**Formation energy and density in crystals of space group Pm**

For 16 crystals of space group Pm, the formation energy and density given below were obtained from PET-OMAD-S+D3(BJ) calculations performed in UPET.

```
crystal	formation energy (eV/atom)	density (g/cm³)
AlInAsP	-0.26	4.4
Al3GaInAs5	-0.28	4.6
AlGaIn4N6	-0.33	6.5
MgZn2CdTe4	-0.39	5.4
Al3GaAs2P2	-0.40	3.6
MoTeSe	-0.46	8.0
WMoTeSe2S	-0.59	8.5
Mo4Te3Se2S3	-0.67	7.3
ZrSiGeN4	-0.87	4.8
W4SeS7	-0.97	8.5
W2Mo2SeS7	-1.01	7.1
Mo4SeS7	-1.04	5.7
YAlGa2N4	-1.05	5.2
Mg3Zn5S8	-1.09	3.4
Si5GeN8	-1.15	3.6
ZrHf3Pb4S12	-1.29	7.2
```

The formation energy shows no systematic dependence on the density among these crystals.